# Product of resistivity and mean free path and volume per atom of crystals that contain barium

The product of resistivity and mean free path and volume per atom in this table were calculated for 7 crystals that contain barium with PBEsol. The calculations were run in the unnamed code.

<table>
<tr><th>crystal</th><th>resistivity × mean free path (×10⁻¹⁶ Ω m²)</th><th>volume per atom (Å³)</th></tr>
<tr><td>BaScO3 (cubic perovskite)</td><td>12.682</td><td>14.235</td></tr>
<tr><td>BaRh2As2 (I4/mmm)</td><td>14.394</td><td>20.644</td></tr>
<tr><td>BaSn5 (P6/mmm)</td><td>15.085</td><td>30.885</td></tr>
<tr><td>BaCuSn3 (I4mm)</td><td>22.120</td><td>25.983</td></tr>
<tr><td>BaAl2AuGe (I4mm)</td><td>22.991</td><td>21.799</td></tr>
<tr><td>BaZnSi (P6_3/mmc)</td><td>41.916</td><td>25.849</td></tr>
<tr><td>BaIn2 (Imma)</td><td>50.203</td><td>31.153</td></tr>
</table>

Where the volume per atom is larger, the product of resistivity and mean free path is mostly larger as well. BaSn5 goes against this trend. Its volume per atom is larger than that of BaAl2AuGe, 30.885 Å³ against 21.799 Å³. Yet its product of resistivity and mean free path is smaller, 15.085 ×10⁻¹⁶ Ω m² against 22.991 ×10⁻¹⁶ Ω m².